## Mean nearest-neighbour distance, density and formation energy for a set of crystals of space group P4/mmm

The table below lists the mean nearest-neighbour distance, density and formation energy of 11 crystals of space group P4/mmm, as calculated with PET-OMat-S in UPET 0.3.1. It should be noted that the mean atomic mass is taken from the formula rather than from the calculations.

| crystal | mean nearest-neighbour distance (Å) | density (g/cm³) | formation energy (eV/atom) | mean atomic mass (u) |
|---|---|---|---|---|
| InRe6GeC2 | 2.2254 | 15.7 | 0.499 | 132.9 |
| Mn3Fe13 | 2.4424 | 8.2 | 0.041 | 55.7 |
| Fe9Co5Ni2 | 2.4577 | 8.2 | -0.022 | 57.2 |
| ZnNi | 2.5179 | 8.6 | -0.254 | 62.0 |
| LiCdAu6 | 2.8789 | 15.3 | -0.260 | 162.6 |
| ZrWC2 | 2.2447 | 10.7 | -0.344 | 74.8 |
| TiTaAl6 | 2.7215 | 5.1 | -0.357 | 48.8 |
| Ru3MoSi2 | 2.5383 | 9.5 | -0.445 | 75.9 |
| MgNbPt2 | 2.8013 | 13.0 | -0.732 | 126.8 |
| ZrTiSe4 | 2.7834 | 5.6 | -0.854 | 75.8 |
| Sr2CaAsBr3 | 3.0701 | 3.7 | -1.894 | 75.7 |

Crystals with a larger mean nearest-neighbour distance mostly have a lower formation energy. LiCdAu6 and Ru3MoSi2 run against this tendency. Although LiCdAu6 has the larger mean nearest-neighbour distance (2.8789 Å, compared with 2.5383 Å for Ru3MoSi2), its formation energy of -0.260 eV/atom is higher than the -0.445 eV/atom of Ru3MoSi2. The formation energy ranges from -1.894 eV/atom for Sr2CaAsBr3 to 0.499 eV/atom for InRe6GeC2.